# How crystals of space group P-6m2 that contain nitrogen compare in lattice parameters a

For 6 crystals of space group P-6m2 that contain nitrogen, we calculated the lattice parameters a. The calculations used PBEsol+D3(BJ) and were carried out in GPAW. The mean atomic mass needs no simulation. Each formula determines it.

| crystal | a (Å) | mean atomic mass (u) |
|---|---|---|
| B4PN3 | 2.72 | 14.53 |
| AlBN2 | 2.87 | 16.45 |
| ZnSiN2 | 3.12 | 30.37 |
| AlBPN | 3.16 | 20.69 |
| ZnGeN2 | 3.23 | 41.51 |
| ZnSnN2 | 3.41 | 53.03 |

The lattice parameter a spans a range from 2.72 Å for B4PN3 to 3.41 Å for ZnSnN2. As a rule, the lattice parameter a is larger where the mean atomic mass is higher. The tendency does not hold for ZnSiN2 and AlBPN. Of the two, ZnSiN2 has the higher mean atomic mass, at 30.37 u compared with 20.69 u. But its lattice parameter a of 3.12 Å is smaller than the 3.16 Å of AlBPN.